**Data on density, volume per atom and band gap for crystals of space group Cm that contain phosphorus**

Calculations with PBEsol in Quantum ESPRESSO gave the density, volume per atom and band gap shown here for 14 crystals of space group Cm that contain phosphorus.

| crystal | density (g/cm³) | volume per atom (Å³) | band gap (eV) |
|---|---|---|---|
| Ta2Nb2AsP3 | 9.3 | 15.889 | 0.000 |
| Ga6As5P | 5.1 | 22.236 | 0.632 |
| AlGa2In2As3P2 | 4.8 | 23.671 | 0.569 |
| Al3Ga2P4N | 3.3 | 17.904 | 1.027 |
| AlIn3As2P2 | 4.8 | 25.333 | 0.547 |
| AlGa2P2N | 4.0 | 16.747 | 0.325 |
| AlGa3P4 | 3.7 | 20.181 | 1.464 |
| Ta2Nb2SbAs4P3 | 8.4 | 17.517 | 0.000 |
| Ga4SbAs2P | 5.2 | 23.403 | 0.000 |
| Ga3InAs2P2 | 4.9 | 22.628 | 0.662 |
| Ga2InP3 | 4.4 | 21.736 | 1.051 |
| AlGa2Sb3As4P2 | 5.3 | 23.514 | 0.000 |
| Al2GaSb2P | 4.3 | 25.687 | 0.693 |
| AlGaSbP | 4.3 | 24.183 | 0.283 |

Sorting the entries by volume per atom does not bring the density into any clear order. The density of a crystal is its mean atomic mass divided by its volume per atom. In units of u and Å³, a factor of 1.6605 yields g/cm³. Of all entries, Al2GaSb2P has the largest volume per atom, 25.687 Å³, and Ta2Nb2AsP3 the smallest volume per atom, 15.889 Å³.